Table of mean nearest-neighbour distance, density and formation energy for crystals of three elements

The following table gives the mean nearest-neighbour distance, density and formation energy of 12 crystals of three elements. The values are results of MACE-MPA-0 calculations carried out in MACE. The mean atomic mass is not a calculated result. It follows directly from the chemical formula.

```
crystal,structure,mean atomic mass (u),mean nearest-neighbour distance (Å),density (g/cm³),formation energy (eV/atom)
SrTi3O6,R32,33,2.0045,4.702,-2.985
K3BiCl6,Fm-3m,54,2.9962,2.445,-1.657
Hf2CuPt,P4/mmm,154,2.8410,14.343,-0.570
V2AlC,P6_3/mmc,35,2.1979,4.845,-0.542
GaAlP2,Ima2,40,2.3794,3.163,-0.529
Cu8SO3,P-42m,49,1.8873,5.596,-0.392
MnCr3Si4,R3,40,2.3301,5.406,-0.359
GaTlSe2,I222,108,2.7228,6.498,-0.354
FeNiB2,Cm,34,1.9501,7.135,-0.291
HgPb5Te6,P-6m2,167,3.1862,6.370,-0.290
YCoNi,Imma,69,2.6591,7.438,-0.280
TiNb3Ru8,P-4m2,95,2.6821,10.133,-0.058
```

On the whole, the mean atomic mass is higher where the mean nearest-neighbour distance is larger. The tendency fails for V2AlC relative to Cu8SO3: the mean nearest-neighbour distance is larger for V2AlC (2.1979 Å, as against 1.8873 Å), whereas the mean atomic mass is lower (35 u, as against 49 u). HgPb5Te6 shows the largest mean nearest-neighbour distance in the table (3.1862 Å), Cu8SO3 the smallest (1.8873 Å).